The table lists the density of states near the Fermi level, maximum atomic spin moment and work function of 8 films that contain manganese. All values were calculated with RPBE in SIESTA. The crystal structures were relaxed with PBE before these calculations.

| crystal | crystal structure | film | DOS within 0.2 eV of the Fermi level (states/eV per atom) | max. spin moment of an atom (μB) | work function (eV) |
|---|---|---|---|---|---|
| MnSi(001) | P2_13 | 6.8 Å | 0.616 | 2.92 | 4.006 |
| CaMnSi(100) | P4/nmm | 5.9 Å | 0.668 | 2.56 | 2.460 |
| MnBe3B2(111) | – | 11 Å, Mn at the surface | 0.514 | 3.14 | 3.107 |
| LaMnSi2(001) | Cmcm | 6.0 Å | 0.496 | 3.13 | 3.129 |
| MnZnPd2(110) | Pmmm | 6.7 Å | 0.389 | 4.32 | 4.300 |
| Mn3CdTe4(10-10) | P-3m1 | 3.7 Å | 0.471 | 4.21 | 4.342 |
| MnPt3(111) | Cu3Au type | 6.8 Å | 1.022 | 4.31 | 4.949 |
| MnFeCo5(100) | – | 8 Å, Mn at the surface | 1.098 | 3.89 | 3.425 |

MnZnPd2(110) has the largest maximum atomic spin moment in the table, 4.32 μB. CaMnSi(100) has the smallest maximum atomic spin moment, 2.56 μB. As a rule of thumb, a larger maximum atomic spin moment comes with a larger work function in this table. Some crystals do not follow it. The trend does not hold for MnBe3B2(111) and MnSi(001). Maximum atomic spin moment: 3.14 μB for MnBe3B2(111), 2.92 μB for MnSi(001). Work function: 3.107 eV for MnBe3B2(111), 4.006 eV for MnSi(001). So MnBe3B2(111) has the larger maximum atomic spin moment, but its work function is smaller. Of the crystals listed, 3 contain silicon. On average their maximum atomic spin moment is 2.87 μB. The other crystals average 3.97 μB.